The table below lists 6 crystals of space group P-31m together with their volume per atom, c/a ratio and shortest interatomic distance, all of which were calculated with PBEsol in the unnamed code.

\begin{tabular}{lrrr}
\hline
crystal & volume per atom (Å³) & c/a & shortest distance (Å) \\
\hline
Nb2N & 13.20 & 0.939 & 2.14 \\
Ta2N & 13.10 & 0.933 & 2.13 \\
V2N & 10.16 & 0.926 & 1.97 \\
Cr2N & 9.34 & 0.924 & 1.89 \\
HgSb2O6 & 13.28 & 0.923 & 2.01 \\
W2C & 12.33 & 0.911 & 2.09 \\
\hline
\end{tabular}

HgSb2O6 stands out with a volume per atom of 13.28 Å³, the largest in the table, while the volume per atom of Cr2N, at 9.34 Å³, is the smallest. A general trend links the two properties, in that a larger shortest interatomic distance usually comes with a larger volume per atom. Compare Ta2N with HgSb2O6: Ta2N has the larger shortest interatomic distance, 2.13 Å against 2.01 Å, while its volume per atom of 13.10 Å³ is smaller than the 13.28 Å³ of HgSb2O6. Going down a group for one element, as in V2N 10.16 Å³, Nb2N 13.20 Å³, Ta2N 13.10 Å³, does not produce a steady trend in the volume per atom.